Calculated elastic constant C13, volume per atom and Poisson's ratio for crystals of four elements

The following table gives calculated values of elastic constant C13, volume per atom and Poisson's ratio for 9 crystals of four elements. All calculations used SevenNet-0 and were run in SevenNet.

```
crystal,C13 (GPa),volume per atom (Å³),Poisson's ratio
TiPbSeO2 (P4/mmm),51.24,16.38,0.309
ScMn2AlAs (I4mm),61.35,15.77,0.382
TiCoNiSi6 (P3m1),121.08,14.22,0.385
ScAlBi2O6 (P-6m2),123.66,14.05,0.379
NaLaSn2O6 (P4/mmm),87.89,13.64,0.288
ZrNb2Mn8Al (P3m1),157.60,13.32,0.424
Cu5HgSbO6 (P-31c),104.71,12.61,0.424
Hf2SiGeO8 (I-4m2),133.88,11.43,0.310
TaWMoN3 (R3),215.63,10.68,0.366
```

A higher elastic constant C13 mostly goes with a smaller volume per atom in this table. An exception: TiCoNiSi6 has a higher elastic constant C13 than NaLaSn2O6 (121.08 GPa and 87.89 GPa), but the volume per atom of TiCoNiSi6, 14.22 Å³, is larger than that of NaLaSn2O6, 13.64 Å³. The volume per atom is largest for TiPbSeO2 and smallest for TaWMoN3, at 16.38 Å³ and 10.68 Å³ respectively.